Band gaps in a set of crystals of space group Pmn2_1 that contain nitrogen

For 7 crystals of space group Pmn2_1 that contain nitrogen, I computed the band gaps with SIESTA at the LDA level, and the results are collected in the following table. I took the structures from an earlier relaxation with r2SCAN. The mean atomic mass in the table is not a result of the calculations but follows from the chemical formula.

```
crystal  mean atomic mass (u)  band gap (eV)
AlBN2                      16            4.2
B2PN                       17            0.5
Al2PN                      25            0.2
Ga2PN                      46            0.0
Zn3WN4                     55            2.7
In2PN                      69            0.0
HfTiN                      80            0.0
```

The 4 crystals that contain phosphorus have a mean band gap of 0.2 eV, and the others one of 2.3 eV. A higher mean atomic mass usually goes with a smaller band gap in this table. Compared with Al2PN, Zn3WN4 has a higher mean atomic mass, 55 u against 25 u. Its band gap, however, is larger: 2.7 eV for Zn3WN4 and 0.2 eV for Al2PN. Band gaps calculated with LDA are usually smaller than measured ones.